# Calculated volume per atom and effective electron mass of crystals of space group P3m1

A table of 10 crystals of space group P3m1 is given below, with the volume per atom and effective electron mass of each. These quantities were computed with PBE+D3(BJ), and VASP was used for the calculations.

\begin{tabular}{lrr}
\hline
crystal & volume per atom (Å³) & electron mass (mₑ) \\
\hline
BiTeI & 37.2 & 0.3 \\
In4TeSe2S & 29.9 & 0.1 \\
Zn2TeSe & 25.5 & 0.1 \\
Ga4Se3S & 23.7 & 0.1 \\
Ga3InS4 & 22.6 & 0.2 \\
ZrHfSnS6 & 21.9 & 0.5 \\
GeSnSeS3 & 21.6 & 0.4 \\
SnPF & 20.3 & 0.6 \\
SnTeSeO8 & 15.8 & 0.4 \\
LiAsO2 & 12.9 & 1.1 \\
\hline
\end{tabular}

When the crystals are compared in pairs, the one with the larger volume per atom usually has the smaller effective electron mass. The trend does not hold everywhere. Compared with Ga4Se3S, BiTeI has a larger volume per atom (37.2 Å³ against 23.7 Å³), but its effective electron mass is larger (0.3 mₑ against 0.1 mₑ). If only the 5 crystals that contain selenium are considered, a mean effective electron mass of 0.2 mₑ is obtained, compared with 0.5 mₑ for the remaining crystals.